### Minimum optical phonon frequency, band gap and density for crystals of two elements

The table lists 17 crystals of two elements with their minimum optical phonon frequency, band gap and density, calculated with rev-vdW-DF2 in VASP 6.6.1.

```
crystal,min. optical phonon at Γ (cm⁻¹),band gap (eV),density (g/cm³)
As4Se3 (R-3m),36.2,0.0,5.60
TiH2 (I4/mmm),1100.5,0.0,3.89
LiF (I4/mmm),173.9,6.9,2.08
WS2 (P6_3/mmc),26.3,1.0,7.63
Sb8Se9 (R-3m),17.9,0.0,5.97
HfS2 (CdI2 type),148.9,0.9,6.12
AsI3 (P6_3),37.8,1.6,4.86
BaGe2 (CdI2 type),101.3,0.0,5.62
Ta2C (CdI2 type),125.8,0.0,14.98
MoTe2 (R3m),116.5,0.7,7.63
LiCl (I4/mmm),101.8,5.5,1.77
PbO (Pmn2_1),51.3,1.7,9.72
Cd2Pd (I4/mmm),100.3,0.0,9.93
HgCl2 (R-3m),66.4,1.8,5.81
B2Te3 (R-3c),27.0,0.3,5.00
Mg2Pd (antifluorite),192.8,0.0,4.17
B2Se3 (R-3c),31.6,0.9,4.07
```

The highest minimum optical phonon frequency in the table is found for TiH2 (1100.5 cm⁻¹), the lowest for Sb8Se9 (17.9 cm⁻¹). No clear relation between the density and the minimum optical phonon frequency is seen in this table.